# Calculation results for point defects in crystals that contain titanium, change in volume per atom, maximum gap near the Fermi level and distance to the site's neighbours

Calculations with PBEsol in the unnamed plane-wave code gave the change in volume per atom, maximum gap near the Fermi level and distance to the site's neighbours of 13 point defects in crystals that contain titanium. These values are collected in the table.

```
crystal	crystal structure	defect	change in volume (%)	max. gap near the Fermi level (eV)	mean distance to neighbours (Å)
BaSrTi2O6	R3m	V-doped, cell of 40 atoms	-1.252	1.4	1.93
TiSiC2	P3m1	N-doped, cell of 48 atoms	-0.453	1.1	1.95
TiO2	I4_1/amd	Ge-doped, cell of 54 atoms	-0.247	2.2	1.90
Ti4Bi2O11	C2/m	Cd-doped, cell of 51 atoms	0.174	2.1	2.33
PbTiO3	P4mm	Zr-doped, cell of 40 atoms	0.879	2.3	2.26
Ti2SiGeO8	Immm	Nb-doped, cell of 36 atoms	1.229	1.2	1.97
CaTiGeO5	C2/c	Bi-doped, cell of 32 atoms	1.925	1.4	2.10
TiNiSi	half-Heusler	Pt-doped, cell of 24 atoms	2.480	0.6	2.48
ZrTiPb2O6	Pmm2	Cl-doped, cell of 40 atoms	2.714	2.5	2.46
TiSi2O6	C222	Yb-doped, cell of 36 atoms	3.040	3.7	2.04
TiAl2O5	Cmcm	S-doped, cell of 48 atoms	3.652	2.3	2.24
ZrHfTi2S8	Pm	Bi-doped, cell of 24 atoms	4.692	0.7	2.74
BaTiO3	P4mm	Ge-doped, cell of 30 atoms	10.642	1.4	2.39
```

- For Ge-doped BaTiO3, the change in volume per atom is 10.642 %. No other crystal here reaches that. At the other end stands V-doped BaSrTi2O6, with -1.252 %.
- Where the change in volume per atom is larger, the distance to the site's neighbours is mostly larger too.
- Yb-doped TiSi2O6 and Cd-doped Ti4Bi2O11 break the tendency. With 3.040 %, the change in volume per atom of Yb-doped TiSi2O6 is larger than the 0.174 % of Cd-doped Ti4Bi2O11. Its distance to the site's neighbours, 2.04 Å, is smaller than the 2.33 Å of Cd-doped Ti4Bi2O11.